Calculations with WC in FLEUR were carried out for 7 crystals that contain calcium, and the resulting minimum direct gaps are tabulated below. Prior to these calculations, each crystal structure was relaxed with LDA. The column of mean atomic masses was derived from the formulas, not from the calculations.

| crystal | structure | mean atomic mass (u) | minimum direct gap (eV) |
|---|---|---|---|
| CaF2 | fluorite | 26.02 | 7.87 |
| CaClF | half-Heusler | 31.51 | 6.19 |
| SrCaZr2O6 | Imm2 | 40.61 | 3.75 |
| CaSnO3 | cubic perovskite | 41.36 | 3.12 |
| CaSnO3 | R3m | 41.36 | 2.79 |
| CaSnO3 | P4mm | 41.36 | 2.56 |
| CaSnO3 | Amm2 | 41.36 | 2.51 |

The minimum direct gap ranges from 2.51 eV for CaSnO3 (Amm2) to 7.87 eV for CaF2. A tendency can be seen in the table: where the minimum direct gap is larger, the mean atomic mass is usually lower. A mean minimum direct gap of 2.75 eV is obtained for the 4 crystals that contain tin, and one of 5.94 eV for the rest.